We calculated the band gaps of 7 crystals that contain oxygen with SCAN, using VASP 6.6.1, and list them in the following table. Before the property calculations, each structure was relaxed with PBE. Mean atomic masses follow directly from the formulas and are not calculation results.

| crystal | structure | band gap (eV) | mean atomic mass (u) |
|---|---|---|---|
| GaBiO3 | C2/m | 1.9 | 65.3 |
| SrZrO3 | cubic perovskite | 3.8 | 45.4 |
| ZrHfTi2O8 | P-1 | 2.5 | 41.1 |
| HfO2 | P4_2/nmc | 5.0 | 70.2 |
| LiAlPb2O6 | Pmm2 | 0.0 | 54.4 |
| LiNbO3 | R-3 | 4.3 | 29.6 |
| Li2MoSnO6 | R3 | 2.4 | 32.5 |

The table shows no clear relation between band gap and mean atomic mass. HfO2 has the largest band gap (5.0 eV) and LiAlPb2O6 the smallest band gap (0.0 eV).